Table of minimum direct gaps for crystals with the wurtzite structure

Listed are 10 crystals with the wurtzite structure with their minimum direct gaps, as calculated in GPAW 26.7.0 with PW91. Relaxation of the structures had been done with PBE, ahead of the calculations listed here. The mean atomic mass came from the formula, not from the calculations.

```
crystal  mean atomic mass (u)  minimum direct gap (eV)
BN                       12.4                    8.303
AlN                      20.5                    4.035
AlP                      29.0                    2.391
MgTe                     76.0                    2.376
GaN                      41.9                    1.800
AlAs                     51.0                    1.704
ZnTe                     96.5                    1.070
CdS                      72.2                    1.053
AlSb                     74.4                    0.979
CdTe                    120.0                    0.601
```

On the whole, a higher mean atomic mass went with a smaller minimum direct gap in this table. The comparison of MgTe with AlAs ran the other way. With 76.0 u against 51.0 u, MgTe had the higher mean atomic mass, yet its minimum direct gap of 2.376 eV was larger than the 1.704 eV of AlAs. A mean minimum direct gap of 4.713 eV was found for the 3 crystals that contain nitrogen, and of 1.453 eV for the others.